### Summary of longitudinal speed of sound, Young's modulus, Debye temperature and elastic constant C11 in crystals of the CsCl type

For 7 crystals of the CsCl type, longitudinal speed of sound, Young's modulus, Debye temperature and elastic constant C11 were calculated with vdW-DF-cx in SIESTA 5.4.2 and are tabulated below.

| crystal | longitudinal speed of sound (km/s) | Young's modulus (GPa) | elastic Debye temperature (K) | C11 (GPa) |
|---|---|---|---|---|
| LuAu | 3.555 | 124.85 | 216.23 | 168 |
| VFe | 6.618 | 184.81 | 439.56 | 306 |
| FeRh | 5.566 | 208.49 | 395.83 | 268 |
| VRu | 6.266 | 212.33 | 404.83 | 334 |
| AlCo | 7.277 | 277.70 | 620.45 | 278 |
| MnCo | 6.542 | 280.64 | 534.33 | 314 |
| VMn | 7.784 | 355.08 | 624.80 | 552 |

- Of all entries, VMn has the highest Debye temperature, at 624.80 K, and LuAu the lowest, at 216.23 K.
- Broadly, a crystal with a higher longitudinal speed of sound also has a higher Debye temperature.
- Compared with MnCo, VFe has a higher longitudinal speed of sound (6.618 km/s, 6.542 km/s) and still a lower Debye temperature (439.56 K, 534.33 K).